## Crystals that contain titanium: density and volume per atom

Listed are 12 crystals that contain titanium together with their density and volume per atom. The values were calculated in VASP 6.6.1 with r2SCAN. The column giving the mean atomic mass follows from the formula and therefore carries no computational uncertainty.

<table>
<tr><th>crystal</th><th>structure</th><th>density (g/cm³)</th><th>mean atomic mass (u)</th><th>volume per atom (Å³)</th></tr>
<tr><td>SrCaTi2O6</td><td>I4mm</td><td>4.483</td><td>31.9</td><td>11.83</td></tr>
<tr><td>TiAl3</td><td>C2/m</td><td>3.297</td><td>32.2</td><td>16.22</td></tr>
<tr><td>TiSnO4</td><td>Pnc2</td><td>5.723</td><td>38.4</td><td>11.15</td></tr>
<tr><td>SrTi2SnO6</td><td>P4/mmm</td><td>5.499</td><td>39.8</td><td>12.02</td></tr>
<tr><td>ZrTi2MoC4</td><td>C2/m</td><td>6.318</td><td>41.4</td><td>10.87</td></tr>
<tr><td>ZrTiSi4</td><td>P2/c</td><td>4.536</td><td>41.9</td><td>15.34</td></tr>
<tr><td>Ba2TiVO6</td><td>P4/mmm</td><td>6.239</td><td>46.9</td><td>12.49</td></tr>
<tr><td>TiW3Si2C6</td><td>P31m</td><td>8.330</td><td>60.6</td><td>12.09</td></tr>
<tr><td>TiNbGe4</td><td>F222</td><td>7.417</td><td>71.9</td><td>16.09</td></tr>
<tr><td>TiMoGe</td><td>R3m</td><td>6.811</td><td>72.1</td><td>17.59</td></tr>
<tr><td>TiNbAl3PtRu4</td><td>Amm2</td><td>9.492</td><td>82.1</td><td>14.36</td></tr>
<tr><td>TiTaW2Si4</td><td>Pmm2</td><td>9.744</td><td>88.6</td><td>15.10</td></tr>
</table>

Taken as a whole, the data suggest that a higher density is usually accompanied by a higher mean atomic mass. An exception is TiSnO4 compared with ZrTiSi4: its density is higher, 5.723 g/cm³ against 4.536 g/cm³, yet its mean atomic mass, 38.4 u, is lower than the 41.9 u of ZrTiSi4. Although its atoms are heavier, ZrTiSi4 is the less dense of the two, because they take up more room: a volume per atom of 15.34 Å³ against 11.15 Å³ for TiSnO4. The same departure is seen for TiW3Si2C6 relative to TiMoGe: with 8.330 g/cm³ against 6.811 g/cm³, TiW3Si2C6 has the higher density, and yet its mean atomic mass (60.6 u) is lower than that of TiMoGe (72.1 u). For TiMoGe, the volume per atom is 17.59 Å³, while for TiW3Si2C6 it is 12.09 Å³. This difference accounts for the lower density of TiMoGe, despite its heavier atoms. The density ranges from 3.297 g/cm³ for TiAl3 to 9.744 g/cm³ for TiTaW2Si4.